Below are 18 films that contain lead. For each, density of states near the Fermi level and mean nearest-neighbour distance were calculated with PBE, using VASP 6.6.1.

| crystal | crystal structure | film | DOS within 0.2 eV of the Fermi level (states/eV per atom) | mean nearest-neighbour distance (Å) |
|---|---|---|---|---|
| InPb(11-20) | R-3m | 10.5 Å | 0.503 | 3.33 |
| PbBi(001) | – | 13 Å, Pb at the surface | 0.571 | 3.17 |
| MgPb(11-20) | R-3m | 5.3 Å | 0.507 | 3.11 |
| LiPb(110) | CsCl type | 7.4 Å | 0.428 | 3.08 |
| AgPb(110) | CsCl type | 15.5 Å | 0.465 | 3.08 |
| PbBi2Sb(11-20) | – | 9 Å, Pb at the surface | 0.629 | 3.05 |
| InPbTe2(11-20) | R-3m | 4.5 Å | 0.469 | 3.02 |
| Mg3Cd2Pb(110) | – | 8 Å, Pb at the surface | 0.332 | 2.99 |
| Sr2Ag2PbAs(11-20) | P-6m2 | 4.7 Å | 1.000 | 2.89 |
| AuSn2Pb2(100) | Aea2 | 13.9 Å | 0.500 | 2.88 |
| PdPb2(101) | I4/mcm | 6.8 Å | 0.781 | 2.84 |
| Li5Al9Pb6(100) | – | 10 Å, Pb at the surface | 0.396 | 2.77 |
| Ge4Sn3Pb(100) | – | 11 Å, Pb at the surface | 0.388 | 2.76 |
| Pt3PbSb2(10-10) | – | 11 Å, Pb at the surface | 0.472 | 2.74 |
| Cu3Au3Pb2Sb4(10-10) | – | 11 Å, Pb at the surface | 0.310 | 2.70 |
| Si2Ge3Pb(100) | I-4m2 | 4.1 Å | 0.544 | 2.55 |
| GaIr2Pb(11-20) | P-6m2 | 3.9 Å | 0.854 | 2.53 |
| Si4GePb(11-20) | P3m1 | 4.1 Å | 0.531 | 2.42 |

The density of states near the Fermi level is highest for Sr2Ag2PbAs(11-20) (1.000 states/eV per atom) and lowest for Cu3Au3Pb2Sb4(10-10) (0.310 states/eV per atom). The density of states near the Fermi level varies without clear relation to the mean nearest-neighbour distance. The mean nearest-neighbour distance is almost equal for Si2Ge3Pb(100) (2.55 Å) and GaIr2Pb(11-20) (2.53 Å). The density of states near the Fermi level is not: 0.544 states/eV per atom for Si2Ge3Pb(100), 0.854 states/eV per atom for GaIr2Pb(11-20).